I calculated distance to the site's neighbours and change in volume per atom for 7 point defects in crystals that contain bismuth with r2SCAN+D4, using VASP. The results are collected in the table below.

```
crystal      crystal structure                      defect  mean distance to neighbours (Å)  change in volume (%)
Ba2Ag2BiP                P-6m2                      25% Cs                           3.9441                 5.330
Bi2Te2Se                  P2/m                       25% I                           3.3971                 2.519
Bi2Se3                    R-3m                    16.7% Cl                           3.1715                 1.754
Bi3Se4                    R-3m                     6.25% S                           3.0209                −0.484
BiSbTe2Se                  R3m                      25% As                           2.9890                −2.219
Li3Bi                    Fm-3m  Te-doped, cell of 32 atoms                           2.9136                 0.507
Bi2Sb2Te5Se                 Cm   S-doped, cell of 30 atoms                           2.7498                −1.275
```

The largest change in volume per atom in the table belongs to Ba2Ag2BiP with 25% Cs (5.330 %), the smallest to BiSbTe2Se with 25% As (−2.219 %). On the whole, a larger change in volume per atom goes with a larger distance to the site's neighbours in this table. An exception is Te-doped Li3Bi: its change in volume per atom (0.507 %) is larger than that of Bi3Se4 with 6.25% S (−0.484 %), yet its distance to the site's neighbours (2.9136 Å) is smaller than that of Bi3Se4 with 6.25% S (3.0209 Å).